## The effective hole mass, volume per atom and formation energy of crystals that contain aluminium from calculation

The table below gives the effective hole mass, volume per atom and formation energy for 12 crystals that contain aluminium, all of them calculated with PBE in VASP 6.6.1. Compared with experiment, PBE typically yields slightly larger volumes and thus slightly lower densities.

| crystal | hole mass (mₑ) | volume per atom (Å³) | formation energy (eV/atom) |
|---|---|---|---|
| TaNbAl2O8 (C2/m) | 1.70 | 10.6 | -2.8357 |
| SrZrAl2O6 (P-3m1) | 1.47 | 12.4 | -2.9302 |
| Sc2AlInN4 (I-4m2) | 0.71 | 11.3 | -1.0385 |
| Al2GaInN4 (Cm) | 0.62 | 12.1 | -0.7409 |
| Sc3AlGa4S12 (R3) | 0.62 | 19.8 | -1.0421 |
| Sc4AlInN6 (Pmmm) | 0.44 | 11.3 | -1.3330 |
| AlInS3 (C2/m) | 0.36 | 21.4 | -0.7361 |
| Al2In3BN6 (P3m1) | 0.34 | 12.5 | -0.2449 |
| AlGaBP3 (C222_1) | 0.32 | 17.3 | -0.3647 |
| Al3Ga2Sb2As2P (Cm) | 0.30 | 25.5 | -0.3020 |
| Al2Ga2InAsP4 (Cm) | 0.23 | 22.4 | -0.4361 |
| AlIn5P6 (Cm) | 0.16 | 25.4 | -0.2944 |

The formation energy and the effective hole mass broadly run against each other in this table. A higher formation energy usually comes with a smaller effective hole mass. An exception is Al2In3BN6: its formation energy of -0.2449 eV/atom is higher than that of Al2Ga2InAsP4 (-0.4361 eV/atom), but its effective hole mass is larger, 0.34 mₑ compared with 0.23 mₑ. The comparison of Sc2AlInN4 with Sc4AlInN6 runs against the tendency too: the formation energy is higher for Sc2AlInN4 (-1.0385 eV/atom) than for Sc4AlInN6 (-1.3330 eV/atom), but the effective hole mass of Sc2AlInN4 (0.71 mₑ) is larger than the 0.44 mₑ I calculate for Sc4AlInN6. In this set, the effective hole mass is largest for TaNbAl2O8 and smallest for AlIn5P6, at 1.70 mₑ and 0.16 mₑ respectively. Of the crystals in the table, 4 contain phosphorus. Their effective hole mass averages 0.25 mₑ, against 0.78 mₑ for all others.